**Calculated minimum direct gap and formation energy of crystals of four elements**

The minimum direct gap and formation energy of 14 crystals of four elements were calculated with PBEsol, using Quantum ESPRESSO, and are collected in the table. The mean atomic mass column is obtained from the formula, not from the calculations.

| crystal | structure | minimum direct gap (eV) | formation energy (eV/atom) | mean atomic mass (u) |
|---|---|---|---|---|
| AlGaIn2As4 | P-42m | 0.234 | −0.267 | 78.25 |
| CsGeI2Br | P4/mmm | 0.288 | −1.087 | 107.85 |
| Ge5Te2Se2S | R3m | 0.355 | −0.176 | 80.84 |
| Mg2Cd2HgTe5 | R3m | 0.460 | −0.496 | 111.20 |
| Sr2NbGaN4 | P4mm | 0.545 | −0.917 | 49.24 |
| SrCdSbF | P4/nmm | 0.723 | −1.797 | 85.20 |
| AlCd2AgTe4 | I-42m | 0.855 | −0.325 | 108.76 |
| MgCdGe2O4 | R3m | 1.244 | −1.314 | 43.25 |
| Ag5PS4Cl2 | Amm2 | 1.583 | −0.298 | 64.12 |
| Ca2TaAlO6 | P4/mmm | 2.333 | −3.087 | 38.41 |
| YAl2GaO6 | Cm | 3.290 | −2.831 | 30.86 |
| Zr2TiGeO8 | I-4 | 3.451 | −3.011 | 35.91 |
| ZrHf2TiO8 | I-42m | 3.529 | −3.476 | 52.01 |
| BaCaCl2F2 | R3m | 5.648 | −3.147 | 47.72 |

There is a general tendency for the formation energy to decrease as the minimum direct gap increases. The tendency does not hold for Ag5PS4Cl2 and CsGeI2Br. Although Ag5PS4Cl2 has the larger minimum direct gap of the two (1.583 eV, 0.288 eV), its formation energy of −0.298 eV/atom is higher than the −1.087 eV/atom of CsGeI2Br. The extremes of formation energy are Ge5Te2Se2S with −0.176 eV/atom and ZrHf2TiO8 with −3.476 eV/atom. Not every crystal here need be one that can be made, since some exist only on paper, and the calculations do not settle this.